Density, Poisson's ratio, shear modulus and transverse speed of sound of crystals of space group Amm2 that contain germanium, a worked exercise

The density, Poisson's ratio, shear modulus and transverse speed of sound of 17 crystals of space group Amm2 that contain germanium appear in the table that follows. They come from calculations with MACE-MPA-0, carried out in MACE.

<table>
<tr><th>crystal</th><th>density (g/cm³)</th><th>Poisson's ratio</th><th>shear modulus (GPa)</th><th>transverse speed of sound (km/s)</th></tr>
<tr><td>Si12GeSnC10</td><td>3.7</td><td>0.263</td><td>96</td><td>5.1</td></tr>
<tr><td>Li8SiGeO8</td><td>2.7</td><td>0.253</td><td>52</td><td>4.4</td></tr>
<tr><td>Ti2Mo2Si5Ge3</td><td>6.3</td><td>0.195</td><td>121</td><td>4.4</td></tr>
<tr><td>W2Mo2Si5Ge3</td><td>8.9</td><td>0.205</td><td>165</td><td>4.3</td></tr>
<tr><td>Zr3CoPd2Ge3</td><td>8.4</td><td>0.290</td><td>74</td><td>3.0</td></tr>
<tr><td>ZrHfCo4SiGe3</td><td>8.7</td><td>0.311</td><td>74</td><td>2.9</td></tr>
<tr><td>Ti3CoPd2Ge3</td><td>7.7</td><td>0.313</td><td>65</td><td>2.9</td></tr>
<tr><td>Hf2Co3Si3Ge</td><td>9.0</td><td>0.347</td><td>56</td><td>2.5</td></tr>
<tr><td>Si3Ge3SnC</td><td>4.5</td><td>0.328</td><td>26</td><td>2.4</td></tr>
<tr><td>Ta3CoPd2Ge3</td><td>12.4</td><td>0.330</td><td>73</td><td>2.4</td></tr>
<tr><td>Co3PtSi2Ge2</td><td>9.3</td><td>0.347</td><td>52</td><td>2.4</td></tr>
<tr><td>LiNi3Cu3Ge</td><td>7.9</td><td>0.349</td><td>42</td><td>2.3</td></tr>
<tr><td>Pd3PtSi2Ge2</td><td>9.9</td><td>0.341</td><td>48</td><td>2.2</td></tr>
<tr><td>NiIrGe</td><td>13.2</td><td>0.390</td><td>50</td><td>1.9</td></tr>
<tr><td>Ba2SiGe</td><td>4.8</td><td>0.269</td><td>16</td><td>1.8</td></tr>
<tr><td>Cu4Hg2GeSnTe8</td><td>6.3</td><td>0.331</td><td>16</td><td>1.6</td></tr>
<tr><td>CdAu2GeTe4</td><td>6.8</td><td>0.407</td><td>7</td><td>1.0</td></tr>
</table>

Crystals with a higher shear modulus tend, on the whole, to have a higher transverse speed of sound as well. Compare ZrHfCo4SiGe3 with Li8SiGeO8: ZrHfCo4SiGe3 has the higher shear modulus, 74 GPa as against 52 GPa, and yet its transverse speed of sound (2.9 km/s) is lower than that of Li8SiGeO8 (4.4 km/s). Of all the crystals listed, Si12GeSnC10 has the highest transverse speed of sound (5.1 km/s) and CdAu2GeTe4 the lowest (1.0 km/s).